The table below holds calculated values of elastic constant C13 and lattice parameter a for 8 crystals of the NiAs type. All of them come from LDA runs in SIESTA 5.4.2.

```
crystal,C13 (GPa),a (Å)
WN,326,2.86
PdTe,91,4.17
CdSe,62,3.97
NbN,192,2.95
AuSn,74,4.31
PdS,137,3.55
NbS,160,3.25
HfN,151,3.10
```

- The lattice parameter a and the elastic constant C13 largely move in opposite directions.
- Compare PdTe with CdSe: PdTe has the larger lattice parameter a (4.17 Å versus 3.97 Å) but the higher elastic constant C13 (91 GPa versus 62 GPa).
- The elastic constant C13 ranges from 62 GPa for CdSe to 326 GPa for WN.